Below are calculated values of the maximum shift of a host atom, outward shift of the neighbours and maximum atomic spin moment for 6 point defects in crystals that contain gallium. The method is PBEsol, and the program is the unnamed code.

```
crystal,crystal structure,defect,max. shift of a host atom (Å),mean outward shift of neighbours (Å),max. spin moment of an atom (μB)
GaInN2,P3m1,"In vacancy (site 1 of 3), cell of 35 atoms",0.19,0.1,0.513
Sc2AlGaO6,R3,"Sc vacancy (site 1 of 2), cell of 39 atoms",0.21,0.1,0.394
AlGa3O6,Cm,"Ga vacancy (site 1 of 3), cell of 29 atoms",0.34,0.2,0.414
GaIn5Se6,–,"Ga-on-Se antisite (site 5 of 6), sheet, cell of 36 atoms",0.23,0.2,0.120
GaInO3,Cm,"In vacancy (6-fold site), cell of 29 atoms",0.75,0.2,0.503
GaCuO2,Pna2_1,"Ga vacancy, cell of 31 atoms",1.18,0.5,0.341
```

The table shows a link between the two properties. A larger outward shift of the neighbours mostly comes with a larger maximum shift of a host atom.